Computed band gaps for crystals that contain gallium

We calculated the band gaps of 15 crystals that contain gallium with LDA, using CP2K 2026.2, and list them in the following table. All calculations used structures relaxed beforehand with PBE. The listed mean atomic mass derives from composition alone, not from the calculations. Band gaps from LDA are typically underestimated relative to measurement.

| crystal | structure | band gap (eV) | mean atomic mass (u) |
|---|---|---|---|
| Ga2SbP | P-4m2 | 0.0 | 73.0 |
| Zn2GaNi3 | P4/mmm | 0.0 | 62.8 |
| Ga2Ni3Sb2 | C2/m | 0.0 | 79.9 |
| Ga5In2P7 | R3m | 0.5 | 56.8 |
| AlGa4InN6 | P3m1 | 0.8 | 42.1 |
| GaInCdO4 | Imma | 0.9 | 51.6 |
| Al3Ga3AsP5 | Pmm2 | 1.3 | 43.3 |
| Al3Ga2As3P2 | Cm | 1.4 | 50.7 |
| Al3GaIn2N6 | Cm | 1.5 | 38.7 |
| Ga3NO3 | R-3m | 1.6 | 38.7 |
| MgGaInO4 | R3m | 1.7 | 39.0 |
| GaAlN2 | R-3m | 1.9 | 31.2 |
| AlGa3O6 | R3 | 2.8 | 33.2 |
| LaGaO3 | Pnma | 3.1 | 51.3 |
| CaLaGaO4 | I4mm | 3.3 | 44.7 |

Across the table, a larger band gap generally occurs with a lower mean atomic mass. LaGaO3 runs against this trend: its band gap is larger than that of Al3GaIn2N6 (3.1 eV against 1.5 eV), yet its mean atomic mass is higher (51.3 u against 38.7 u). The comparison of CaLaGaO4 with Ga3NO3 also runs against the tendency. CaLaGaO4 has a larger band gap, 3.3 eV compared with 1.6 eV, while its mean atomic mass, 44.7 u, is higher than that of Ga3NO3, 38.7 u.